Set: 9 crystals of four elements. Quantities: minimum optical phonon frequency, elastic constant C13 and elastic constant C44. Source: SevenNet-l3i5 calculations in SevenNet 0.13.0.

```
crystal              min. optical phonon at Γ (cm⁻¹)  C13 (GPa)  C44 (GPa)
LiNb4O5F (P4/mmm)                            -187.68      70.17      13.60
In2Pd3PCl (R3m)                                34.46      42.26      15.15
GaIn2Te2Se (P3m1)                              51.72      32.46      23.45
Sr3Ti2NbO9 (P4/mmm)                            66.72      91.81      73.71
Mn2Ni4AuSi (R-3m)                              68.29     100.93      26.48
GaCu2IN2 (I-4m2)                               73.90      83.06      22.41
LaLuAl2O6 (P-3m1)                              84.23     146.25     115.39
CaYAsS (P4/mmm)                                94.27      26.70      29.68
Al4CoNiRh2 (I4mm)                             111.68     156.74      73.18
```

Top of the range in minimum optical phonon frequency: Al4CoNiRh2, 111.68 cm⁻¹. Bottom: LiNb4O5F, -187.68 cm⁻¹. A higher minimum optical phonon frequency usually goes with a higher elastic constant C44 in this table. Compare GaCu2IN2 and Sr3Ti2NbO9. GaCu2IN2 has the higher minimum optical phonon frequency, 73.90 cm⁻¹ against 66.72 cm⁻¹. Its elastic constant C44, 22.41 GPa, is still lower than the 73.71 GPa of Sr3Ti2NbO9. Among the 3 crystals that contain oxygen, the mean minimum optical phonon frequency is -12.24 cm⁻¹. Among the others it is 72.39 cm⁻¹.

A negative frequency in this table stands for an imaginary frequency. An imaginary frequency means that the structure is not stable in this form. Calculations of this kind do not show whether all of these crystals can be made. Some of them exist only on paper.